### Point defects in crystals that contain magnesium: gap between filled and empty levels and maximum atomic spin moment

This table covers gap between filled and empty levels and maximum atomic spin moment for 8 point defects in crystals that contain magnesium. The numbers come from calculations. They were run in the unnamed plane-wave code with r2SCAN+D3(BJ)-ATM. The structures came from an earlier relaxation. That relaxation used PBEsol.

```
crystal	crystal structure	defect	gap between filled and empty levels (eV)	max. spin moment of an atom (μB)
MgGeN2	Pna2_1	N vacancy (site 2 of 2), cell of 31 atoms	0.6	0.089
MgZn4Cd3O8	Cm	12.5% Cu	0.4	0.654
Mg2VGaP4	I-4	Ga-on-V antisite, cell of 32 atoms	0.0	0.126
Sr2MgB2S6	C2/m	P-doped, cell of 33 atoms	1.2	0.185
MgZn7O8	Amm2	Ag-doped, cell of 32 atoms	0.0	0.276
Mg3ZnSi4N8	P1	N interstitial, cell of 33 atoms	1.1	0.199
Mg3Zn2O5	R-3m	Mg vacancy (site 2 of 2), cell of 39 atoms	0.0	0.173
MgZn3O4	Cm	N-doped, −2.4% biaxial strain in the (11-20) plane, cell of 32 atoms	0.7	0.540
```

Compare the gap between filled and empty levels with the maximum atomic spin moment. No clear pattern appears. The top value of the maximum atomic spin moment belongs to MgZn4Cd3O8 with 12.5% Cu: 0.654 μB. The bottom value belongs to the N vacancy in MgGeN2: 0.089 μB.